**Calculated electron affinity, ionisation energy and band gap of films that contain magnesium**

This table lists the electron affinity, ionisation energy and band gap of 16 films that contain magnesium, which I calculated with HSE06@PBE in GPAW. The structures used here had already been relaxed with PBE.

| crystal | crystal structure | film | electron affinity (eV) | ionisation energy (eV) | band gap (eV) |
|---|---|---|---|---|---|
| MgZnSe2(10-10) | P6_3mc | 7.2 Å | 3.8 | 6.555 | 2.75 |
| MgZnO2(010) | Cm | 6.6 Å | 3.4 | 7.201 | 3.81 |
| MgZn3CdHgO6(10-10) | – | 10 Å, Hg at the surface | 4.7 | 7.298 | 2.58 |
| SrMg2Bi2(11-20) | P-3m1 | 9.7 Å | 3.2 | 4.343 | 1.17 |
| Mg3Se2S(11-20) | P3m1 | 4.2 Å | 3.0 | 7.106 | 4.07 |
| MgTa2O6(001) | P4_2/mnm | 13.9 Å | 4.1 | 8.803 | 4.73 |
| MgBe3O4(11-20) | P3m1 | 4.3 Å | 1.9 | 7.271 | 5.34 |
| MgCdTe2(11-20) | R3m | 9.3 Å | 3.5 | 6.028 | 2.52 |
| MgSiN2(100) | Pna2_1 | 13.3 Å | 2.2 | 5.709 | 3.49 |
| MgH2(100) | rutile | 9.0 Å | 2.3 | 6.853 | 4.56 |
| MgZn3O4(11-20) | P3m1 | 8.2 Å | 4.0 | 7.340 | 3.35 |
| MgTe(110) | zinc blende | 4.6 Å | 2.8 | 6.461 | 3.63 |
| MgHgS2(11-20) | R3m | 8.3 Å | 4.2 | 6.772 | 2.58 |
| MgZnF4(100) | – | 13 Å, F at the surface | 4.3 | 10.857 | 6.59 |
| LiMgP(10-10) | P-62m | 11.3 Å | 2.9 | 4.237 | 1.35 |
| MgCdO2(110) | P4/mmm | 4.6 Å | 3.6 | 5.384 | 1.77 |

Most crystals with a larger band gap also come out with a higher ionisation energy. Compare MgH2(100) with MgZn3O4(11-20). With 4.56 eV against 3.35 eV, MgH2(100) has a larger band gap, yet its ionisation energy of 6.853 eV is lower than the 7.340 eV of MgZn3O4(11-20). The tendency likewise fails for MgTe(110) against MgZn3CdHgO6(10-10). The band gap is larger for MgTe(110) (3.63 eV) than for MgZn3CdHgO6(10-10) (2.58 eV), while the ionisation energy is lower for MgTe(110) (6.461 eV) than for MgZn3CdHgO6(10-10) (7.298 eV). I find the largest band gap for MgZnF4(100) (6.59 eV) and the smallest band gap for SrMg2Bi2(11-20) (1.17 eV).